The table lists minimum optical phonon frequency, band gap, volume per atom and maximum zone-centre phonon frequency without LO shift for 11 crystals that contain magnesium. All values were calculated at the optB88-vdW level with SIESTA.

| crystal | structure | min. optical phonon at Γ (cm⁻¹) | band gap (eV) | volume per atom (Å³) | max. phonon at Γ, no LO shift (cm⁻¹) |
|---|---|---|---|---|---|
| LiMgPtSn | F-43m | 112.66 | 0.00 | 17.34 | 336 |
| Mg2VGaP4 | I-4 | 89.19 | 0.00 | 22.73 | 408 |
| Mg4PI5 | P-62m | −124.35 | 1.22 | 35.73 | 386 |
| Mg3HgTe4 | P-43m | 34.48 | 1.31 | 34.96 | 281 |
| Mg3CdTe4 | P-43m | 46.41 | 1.86 | 34.86 | 282 |
| MgZnO2 | P-4m2 | 195.02 | 2.06 | 12.25 | 538 |
| Mg4PCl5 | P-62m | 69.67 | 2.77 | 25.04 | 378 |
| Mg3ZnO4 | C2/m | 161.08 | 3.20 | 9.73 | 550 |
| Mg2OsH6 | Fm-3m | −164.36 | 3.39 | 8.26 | 2090 |
| MgI2 | CdI2 type | 66.59 | 3.40 | 35.19 | 266 |
| MgS | wurtzite | 94.72 | 3.43 | 23.37 | 337 |

The volume per atom ranges from 8.26 Å³ for Mg2OsH6 to 35.73 Å³ for Mg4PI5. Crystals with a larger volume per atom mostly have a lower maximum zone-centre phonon frequency without LO shift. Mg4PI5 breaks the pattern when set beside LiMgPtSn. Its volume per atom is larger (35.73 Å³ against 17.34 Å³). Its maximum zone-centre phonon frequency without LO shift, however, is higher (386 cm⁻¹ against 336 cm⁻¹).

Negative values in the phonon table stand for imaginary frequencies. An imaginary frequency means the structure is not stable in this form.